**Calculated volume per atom and density of crystals of three elements**

The table below lists the volume per atom and density of 17 crystals of three elements. All values were calculated with PBEsol in Quantum ESPRESSO.

```
crystal                volume per atom (Å³)  density (g/cm³)
CrW7N8 (P3m1)                         9.765            15.42
NiCuRu2 (R-3m)                       12.285            10.96
NbRhSn (half-Heusler)                19.218             9.06
HfTi7N8 (P2/m)                        9.582             6.78
BaNiCu2 (R3m)                        19.883             6.75
Y2InN3 (Immm)                        13.753             6.73
BaZnF4 (R-3m)                        14.838             5.20
Si5PbC6 (P3m1)                       11.461             5.07
Y3AlN4 (P-43m)                       15.768             4.60
MnNiF4 (Cmmm)                        11.947             4.39
MgP2O6 (P4_2/mnm)                     8.048             4.18
VCrO4 (Cmcm)                         11.370             4.06
PC2N (P222_1)                         7.518             3.81
CsRbBr2 (P-3m1)                      43.084             3.64
K2PdF4 (P4/mmm)                      17.991             3.44
Na6BiSb (P-6m2)                      29.577             3.29
Ca2ClF3 (R3m)                        16.511             2.89
```

The largest volume per atom in this set belongs to CsRbBr2 (43.084 Å³) and the smallest to PC2N (7.518 Å³). Between the volume per atom and the density, no consistent trend can be seen here. The density of a crystal follows from two numbers: the mean atomic mass in u and the volume per atom in Å³. Their ratio, multiplied by 1.6605, is the density in g/cm³. Although CrW7N8 (9.765 Å³) and HfTi7N8 (9.582 Å³) hardly differ in volume per atom, the density is 15.42 g/cm³ for the first and 6.78 g/cm³ for the second.